# Elastic constant C44, elastic constant C13 and minimum direct gap of crystals of four elements, calculated

Calculated values of elastic constant C44, elastic constant C13 and minimum direct gap follow for 11 crystals of four elements. Method: PBEsol. Program: VASP 6.6.1.

| crystal | structure | C44 (GPa) | C13 (GPa) | minimum direct gap (eV) |
|---|---|---|---|---|
| NaLaZr2O6 | P4/mmm | 55.71 | 105.7 | 3.258 |
| TiSi2SnO8 | I-4m2 | 89.26 | 155.2 | 2.973 |
| ScAlBi2O6 | R-3 | 66.55 | 54.2 | 2.624 |
| GaBiTeO6 | P312 | 73.03 | 95.6 | 2.328 |
| ZnGeSn2O6 | R3 | 67.36 | 118.2 | 2.207 |
| YScAl2N4 | P-42m | 48.37 | 135.5 | 1.705 |
| Mg2BeCd2Te5 | R3m | 11.91 | 28.7 | 1.412 |
| Zn2GaIn3O8 | R-3m | 59.26 | 103.5 | 1.408 |
| YInCd2O5 | P6_3/mmc | 26.07 | 95.4 | 0.971 |
| AlIn2AsP2 | I-4m2 | 43.43 | 54.0 | 0.854 |
| MgCd3TeSe3 | P3m1 | 11.56 | 34.5 | 0.600 |

The minimum direct gap ranges from 0.600 eV for MgCd3TeSe3 to 3.258 eV for NaLaZr2O6. Sorting by minimum direct gap roughly sorts by elastic constant C44 too. A larger minimum direct gap mostly means a higher elastic constant C44.

NaLaZr2O6 and GaBiTeO6 do not fit. With 3.258 eV against 2.328 eV, NaLaZr2O6 has the larger minimum direct gap. Its elastic constant C44, 55.71 GPa, is nonetheless lower than that of GaBiTeO6, 73.03 GPa. Compare Mg2BeCd2Te5 and Zn2GaIn3O8. Minimum direct gap: 1.412 eV and 1.408 eV, almost equal. Elastic constant C44: 11.91 GPa and 59.26 GPa, clearly apart. The 3 crystals that contain cadmium have a mean minimum direct gap of 0.994 eV. The others average 2.170 eV.